Data on density of states near the Fermi level and net spin moment per atom for crystals of space group P6/mmm

Using VASP 6.6.1 at the PBEsol level, we calculated the density of states near the Fermi level and net spin moment per atom of 15 crystals of space group P6/mmm. The table summarizes the results. The mean atomic mass requires no calculation, as the formula determines it.

| crystal | DOS within 0.2 eV of the Fermi level (states/eV per atom) | mean atomic mass (u) | net moment per atom (μB) |
|---|---|---|---|
| ErGa2 | 1.825 | 102.2 | 0.83 |
| NdIr3B2 | 1.335 | 123.8 | 0.56 |
| Mn3Ge2Pb | 0.483 | 86.2 | 0.95 |
| ErP2 | 2.530 | 76.4 | 0.79 |
| LuRu5 | 1.787 | 113.4 | 0.00 |
| CeIr3B2 | 0.737 | 123.1 | 0.08 |
| GdCu5 | 0.587 | 79.2 | 1.20 |
| YIn2Ru3 | 1.100 | 103.6 | 0.28 |
| NaRu3Si2 | 1.008 | 63.7 | 0.23 |
| GdPt5 | 0.728 | 188.8 | 1.15 |
| NdPt5 | 1.863 | 186.6 | 0.52 |
| SmRu3Si2 | 2.022 | 85.0 | 0.80 |
| TmCo3Ag2 | 2.462 | 93.6 | 0.72 |
| FeGe | 0.779 | 64.2 | 0.64 |
| LaTiPb4 | 0.862 | 169.3 | 0.32 |

The data give no clear link between the density of states near the Fermi level and the net spin moment per atom. The density of states near the Fermi level of CeIr3B2, 0.737 states/eV per atom, is close to that of GdPt5, 0.728 states/eV per atom. Their net spin moments per atom, 0.08 μB and 1.15 μB, are not. The density of states near the Fermi level spans from 0.483 states/eV per atom for Mn3Ge2Pb to 2.530 states/eV per atom for ErP2.